### A table of mean nearest-neighbour distance and surface energy for films that contain magnesium

This table lists the mean nearest-neighbour distance and surface energy of 13 films that contain magnesium. All values were calculated with PET-OMAD-S+D3(BJ) in UPET.

| crystal | crystal structure | film | mean nearest-neighbour distance (Å) | surface energy (J/m²) |
|---|---|---|---|---|
| Mg2Sn3O8(100) | C2/m | 4.9 Å | 1.9680 | 0.905 |
| Mg3ZnO4(11-20) | R-3m | 6.0 Å | 2.0017 | 2.581 |
| La2MgTiO6(010) | P2_1/c | 8.4 Å | 2.0142 | 1.364 |
| MgZnO2(11-20) | R-3m | 4.6 Å | 2.0445 | 2.500 |
| MgO(110) | rock salt | 4.5 Å | 2.0537 | 2.959 |
| Sr2MgB2S6(100) | C2/m | 4.8 Å | 2.0772 | 0.772 |
| MgZn2SeS2(11-20) | P3m1 | 3.9 Å | 2.2771 | 0.623 |
| MgZnCd2S4(010) | Cm | 8.0 Å | 2.3551 | 0.648 |
| Mg4CdS5(100) | I-4m2 | 6.0 Å | 2.3924 | 0.824 |
| Mg3P2(111) | Pn-3m | 6.9 Å | 2.4983 | 0.711 |
| Mg2CdSe3(010) | Cc | 6.3 Å | 2.5165 | 0.657 |
| MgTe(11-20) | wurtzite | 6.9 Å | 2.7242 | 0.530 |
| MgCdTe2(110) | I-42d | 11.4 Å | 2.7372 | 0.512 |

Start with the extremes. MgCdTe2(110) has the largest mean nearest-neighbour distance in the table, at 2.7372 Å. Mg2Sn3O8(100) has the smallest, at 1.9680 Å. Now compare mean nearest-neighbour distance and surface energy. Crystals with a larger mean nearest-neighbour distance mostly have a lower surface energy. This is a tendency, not a strict rule.

Here is a case that breaks the rule. MgO(110) has a mean nearest-neighbour distance of 2.0537 Å, Mg2Sn3O8(100) one of 1.9680 Å. So the mean nearest-neighbour distance is larger for MgO(110). Its surface energy is 2.959 J/m², though, and that is higher than 0.905 J/m² for Mg2Sn3O8(100). Another exception is Mg3P2(111) compared with MgZn2SeS2(11-20). The mean nearest-neighbour distance of Mg3P2(111) is larger (2.4983 Å vs. 2.2771 Å). Its surface energy, however, is higher (0.711 J/m² vs. 0.623 J/m²). La2MgTiO6(010) and MgZnO2(11-20) have nearly equal mean nearest-neighbour distance, 2.0142 Å and 2.0445 Å. Yet for La2MgTiO6(010) the surface energy is 1.364 J/m², and for MgZnO2(11-20) it is 2.500 J/m².